**The layer spacing and work function of sheets that contain sulfur**

Using LDA as implemented in SIESTA, the layer spacing and work function were computed for 10 sheets that contain sulfur. The table summarizes these values.

| crystal | form | layer spacing (Å) | work function (eV) |
|---|---|---|---|
| NbS2 | 2 layers | 5.878 | 5.5 |
| VS2 | 4 layers | 5.504 | 5.7 |
| Nb2CS2 | 3 layers | 8.407 | 5.7 |
| Ta2PdS6 | 2 layers | 5.611 | 5.8 |
| TiSeS | 3 layers | 5.657 | 5.8 |
| TiS2 | 4 layers | 5.467 | 5.9 |
| TiSnSe3S | 2 layers | 5.886 | 6.0 |
| ZrSnSe2S2 | 2 layers | 5.949 | 6.1 |
| NbWS4 | 2 layers | 5.818 | 6.1 |
| TaMoS4 | 2 layers | 5.875 | 6.2 |

For the crystals listed, the layer spacing and the work function appear to vary independently of each other. Among the crystals in the table, TaMoS4 has the largest work function, at 6.2 eV, and NbS2 the smallest, at 5.5 eV.